Shear modulus, mean nearest-neighbour distance, Poisson's ratio and density of crystals of space group Imm2

What follows are calculated shear modulus, mean nearest-neighbour distance, Poisson's ratio and density for 17 crystals of space group Imm2. I did the calculations in LAMMPS 22 Jul 2025 at the EAM level.

| crystal | shear modulus (GPa) | mean nearest-neighbour distance (Å) | Poisson's ratio | density (g/cm³) |
|---|---|---|---|---|
| FeNi2Pt2 | 48 | 2.48 | 0.383 | 15.1 |
| FeCoNi | 54 | 2.50 | 0.344 | 8.6 |
| Fe2CoNi2 | 53 | 2.50 | 0.341 | 8.5 |
| Fe2Co2Ni | 46 | 2.50 | 0.360 | 8.5 |
| CoNi2Cu4 | 66 | 2.50 | 0.293 | 8.9 |
| CoNiCu | 71 | 2.51 | 0.308 | 8.9 |
| FeNiPt | 49 | 2.52 | 0.384 | 14.4 |
| CoNiPt | 57 | 2.53 | 0.373 | 14.4 |
| FeCoPt | 47 | 2.54 | 0.389 | 14.2 |
| FeNiPd | 45 | 2.57 | 0.369 | 9.7 |
| FeCoPd | 50 | 2.57 | 0.367 | 9.7 |
| CoCuAg | 31 | 2.61 | 0.391 | 9.3 |
| TiTaMo2 | 84 | 2.77 | 0.308 | 10.5 |
| TiAu3Pt5 | 34 | 2.79 | 0.422 | 18.7 |
| TiAu7Pt | 26 | 2.86 | 0.419 | 17.6 |
| TiAg3 | 33 | 2.87 | 0.363 | 8.9 |
| ZrAu7Pt | 20 | 2.87 | 0.435 | 17.3 |

The density goes up with each heavier member of the group: FeCoNi 8.6 g/cm³, FeCoPd 9.7 g/cm³, FeCoPt 14.2 g/cm³. There is a loose tendency for crystals with a higher density to have a higher Poisson's ratio too.

I'd point out TiTaMo2 and TiAg3 as a counterexample. TiTaMo2 has a density of 10.5 g/cm³ and TiAg3 one of 8.9 g/cm³, while their Poisson's ratios are 0.308 and 0.363, so the Poisson's ratio of TiTaMo2 is lower. I see this again for CoNiPt against CoCuAg. The values of 14.4 g/cm³ and 9.3 g/cm³ make CoNiPt the one with the higher density, whereas its Poisson's ratio, at 0.373, is lower than the value for CoCuAg, 0.391. I averaged the density separately: 17.9 g/cm³ for the 3 crystals that contain gold, and 10.7 g/cm³ for the rest.